**Calculated band gap and maximum atomic spin moment for crystals that contain rubidium**

Listed below are 6 crystals that contain rubidium together with their band gap and maximum atomic spin moment. All values were obtained from WC calculations performed in FLEUR MaX-R8.1. All calculations start from structures previously relaxed with PBEsol.

| crystal | band gap (eV) | max. spin moment of an atom (μB) |
|---|---|---|
| RbSmTe2 (R-3m) | 0.00 | 5.422 |
| RbMnF3 (cubic perovskite) | 2.64 | 4.277 |
| Rb2MnTe2 (Ibam) | 0.79 | 4.180 |
| RbNdTe2 (R-3m) | 0.00 | 3.207 |
| Rb2VAsP (Immm) | 0.00 | 1.640 |
| RbNiCl3 (P6_3/mmc) | 0.90 | 1.445 |

Within the table, the maximum atomic spin moment is largest for RbSmTe2, at 5.422 μB, and smallest for RbNiCl3, at 1.445 μB. In this table, the band gap and the maximum atomic spin moment show no clear relation. Of the crystals listed, 3 contain tellurium. Their mean maximum atomic spin moment is 4.270 μB, against 2.454 μB for the remainder.